## Electron affinity, ionisation energy and band gap in films with (11-20) faces, calculated values

The table lists electron affinity, ionisation energy and band gap for 12 films with (11-20) faces. All values were calculated with r2SCAN in VASP. Before these calculations, all structures had been relaxed with PBEsol.

| crystal | crystal structure | film | electron affinity (eV) | ionisation energy (eV) | band gap (eV) |
|---|---|---|---|---|---|
| LiAgCl2(11-20) | R3m | 6.0 Å | 3.29 | 6.65 | 3.36 |
| MgZnO2(11-20) | P3m1 | 9.8 Å | 3.36 | 5.95 | 2.60 |
| AlAs(11-20) | wurtzite | 8.0 Å | 3.82 | 5.81 | 1.99 |
| MgHgTeSe(11-20) | R3m | 6.7 Å | 3.86 | 5.58 | 1.72 |
| InN(11-20) | – | 7 Å, In at the surface | 4.77 | 5.53 | 0.75 |
| GeSn(11-20) | wurtzite | 4.3 Å, H-capped | 2.81 | 5.49 | 2.69 |
| AlBN2(11-20) | – | 7 Å, Al at the surface | 2.23 | 5.12 | 2.89 |
| PbHCl(11-20) | P6_3/mmc | 3.9 Å | 3.52 | 5.10 | 1.58 |
| BiSb(11-20) | R3m | 13.3 Å | 4.24 | 4.56 | 0.32 |
| Al2TeC(11-20) | R3m | 9.1 Å | 3.81 | 4.54 | 0.72 |
| SnPbTeSe(11-20) | R3m | 6.6 Å | 3.99 | 4.45 | 0.46 |
| CaAlAs(11-20) | P3m1 | 5.9 Å | 3.57 | 3.96 | 0.40 |

The band gap follows the ionisation energy in most cases. A higher ionisation energy tends to mean a larger band gap. An example that breaks the trend is AlAs(11-20), whose ionisation energy of 5.81 eV is higher than the 5.12 eV of AlBN2(11-20), but whose band gap of 1.99 eV is smaller than the 2.89 eV of AlBN2(11-20). MgHgTeSe(11-20) and GeSn(11-20) also break the trend. MgHgTeSe(11-20) has the higher ionisation energy (5.58 eV against 5.49 eV), but its band gap of 1.72 eV is smaller than the 2.69 eV of GeSn(11-20). Similar ionisation energy does not mean similar band gap here. AlBN2(11-20) and PbHCl(11-20) have 5.12 eV and 5.10 eV, but 2.89 eV and 1.58 eV. For ionisation energy, the top value is 6.65 eV, for LiAgCl2(11-20). The bottom value is 3.96 eV, for CaAlAs(11-20).